Electron affinity, ionisation energy and minimum direct gap of films that contain silicon, as calculated

Each row is one of 11 films that contain silicon, and the columns give the electron affinity, ionisation energy and minimum direct gap. The numbers are calculated, using HSE03 as implemented in VASP. One thing to keep in mind is that the structures were relaxed with PBE before these calculations were done.

```json
[
  {"crystal": "HfSiC2(11-20)", "crystal structure": "P3m1", "film": "8.3 Å", "electron affinity (eV)": 2.708, "ionisation energy (eV)": 3.9, "minimum direct gap (eV)": 1.232},
  {"crystal": "Si3Sn(11-20)", "crystal structure": "P3m1", "film": "8.1 Å, H-capped", "electron affinity (eV)": 3.067, "ionisation energy (eV)": 5.1, "minimum direct gap (eV)": 2.392},
  {"crystal": "TiSiC2(11-20)", "crystal structure": "P3m1", "film": "6.5 Å", "electron affinity (eV)": 3.084, "ionisation energy (eV)": 4.5, "minimum direct gap (eV)": 1.378},
  {"crystal": "SiGe2(100)", "crystal structure": "I-4m2", "film": "8.0 Å, H-capped", "electron affinity (eV)": 3.129, "ionisation energy (eV)": 4.9, "minimum direct gap (eV)": 1.723},
  {"crystal": "SiGe(010)", "crystal structure": "Imm2", "film": "17.8 Å, H-capped", "electron affinity (eV)": 3.443, "ionisation energy (eV)": 4.8, "minimum direct gap (eV)": 1.363},
  {"crystal": "SiGe5(010)", "crystal structure": "Imm2", "film": "18.2 Å, H-capped", "electron affinity (eV)": 3.669, "ionisation energy (eV)": 4.6, "minimum direct gap (eV)": 1.314},
  {"crystal": "SiGeO4(001)", "crystal structure": "P2/c", "film": "7.0 Å", "electron affinity (eV)": 4.095, "ionisation energy (eV)": 8.4, "minimum direct gap (eV)": 4.257},
  {"crystal": "SiC(11-20)", "crystal structure": "P-6m2", "film": "7.7 Å", "electron affinity (eV)": 4.258, "ionisation energy (eV)": 5.6, "minimum direct gap (eV)": 1.455},
  {"crystal": "SiC2(11-20)", "crystal structure": "P3m1", "film": "5.9 Å", "electron affinity (eV)": 4.561, "ionisation energy (eV)": 5.4, "minimum direct gap (eV)": 0.953},
  {"crystal": "SiO2(0001)", "crystal structure": "P3_121", "film": "7.4 Å", "electron affinity (eV)": 4.658, "ionisation energy (eV)": 9.5, "minimum direct gap (eV)": 4.882},
  {"crystal": "SiGeN2O(010)", "crystal structure": "Cm", "film": "7.5 Å", "electron affinity (eV)": 4.695, "ionisation energy (eV)": 7.2, "minimum direct gap (eV)": 2.608}
]
```

The minimum direct gap is largest for SiO2(0001) (4.882 eV) and smallest for SiC2(11-20) (0.953 eV). If you sort by ionisation energy, the minimum direct gap tends to climb along with it. It is a tendency, not a strict rule. SiC2(11-20) and TiSiC2(11-20) go against the trend. SiC2(11-20) has the higher ionisation energy of the two (5.4 eV versus 4.5 eV), but its minimum direct gap of 0.953 eV is smaller than the 1.378 eV we get for TiSiC2(11-20). The 3 crystals that contain oxygen have a mean minimum direct gap of 3.916 eV. For the rest, the mean is 1.476 eV.